**The band gap and ionisation energy of films that contain oxygen from calculation**

All values in the table were calculated with PW91 in SIESTA and give the band gap and ionisation energy of 19 films that contain oxygen. The calculations use structures previously relaxed with PBEsol.

```
crystal          crystal structure                   film  band gap (eV)  ionisation energy (eV)
NaClO4(001)                   Cmcm                 14.2 Å            5.7                   7.364
Sr2ZrHfO6(100)                I4/m                 11.5 Å            3.9                   5.676
SiO2(0001)                  P3_221                  9.1 Å            3.8                   8.447
HfO2(001)                   P2_1/c                 10.3 Å            3.8                   6.922
Sc2O3(11-20)                   R3m                  5.1 Å            3.6                   5.514
PbCO3(010)                       –  8 Å, O at the surface            3.5                   6.614
LaTaSi2O8(100)               I-4m2                 10.3 Å            3.0                   6.909
SiGeO4(001)                   P2_1                 14.1 Å            2.7                   8.000
HfSO(001)                    P2_13                  5.7 Å            2.6                   5.740
Ba2YNbO6(110)                Fm-3m                  8.9 Å            2.4                   5.048
V2Zn2O7(110)                  C2/m                  5.0 Å            2.4                   7.353
Ba2LaTaO6(010)                C2/m                  9.1 Å            2.3                   4.843
ScZnInO4(11-20)                R3m                  8.5 Å            2.0                   5.298
TiSiN2O(010)                    Cc                  8.7 Å            1.7                   4.977
HfSnO4(100)                   Cmmm                 13.6 Å            1.5                   7.502
RbKCu2O4(010)                 Amm2                  9.4 Å            0.3                   3.426
K4IrO4(100)                   I4/m                 11.7 Å            0.3                   1.145
RhAgO2(10-10)             P6_3/mmc                  7.9 Å            0.2                   4.691
TiTaO4(110)                 I4_1md                  9.5 Å            0.2                   4.607
```

Of all entries, SiO2(0001) has the highest ionisation energy and K4IrO4(100) the lowest ionisation energy, with 8.447 eV and 1.145 eV. A higher ionisation energy mostly goes with a larger band gap.

HfSnO4(100) runs against this tendency: its ionisation energy is higher than that of Sc2O3(11-20) (7.502 eV vs. 5.514 eV), but its band gap is smaller (1.5 eV vs. 3.6 eV). Averaged over the 4 crystals that contain silicon, the ionisation energy is 7.083 eV. The remaining crystals average 5.450 eV.